The table lists elastic constant C44, elastic constant C33, maximum zone-centre phonon frequency without LO shift and density for 7 crystals of space group P6_3/mmc, calculated with PET-OMAD-S in UPET 0.3.1.

| crystal | C44 (GPa) | C33 (GPa) | max. phonon at Γ, no LO shift (cm⁻¹) | density (g/cm³) |
|---|---|---|---|---|
| KSnP | 10 | 28 | 242 | 3.421 |
| CaLiSn | 13 | 101 | 278 | 3.605 |
| GaCN2 | 53 | 366 | 1938 | 4.193 |
| Zr3As | 30 | 180 | 236 | 7.409 |
| BaHgAs | 20 | 43 | 125 | 7.751 |
| Pd2Si | 60 | 201 | 336 | 9.616 |
| Pt2Sb3 | 17 | 163 | 158 | 11.240 |

Crystals with a higher elastic constant C33 mostly have a higher elastic constant C44 as well. Compare CaLiSn with BaHgAs. With 101 GPa, CaLiSn has the higher elastic constant C33 (against 43 GPa), yet its elastic constant C44 of 13 GPa is lower than the 20 GPa of BaHgAs. The highest elastic constant C44 belongs to Pd2Si (60 GPa), the lowest to KSnP (10 GPa).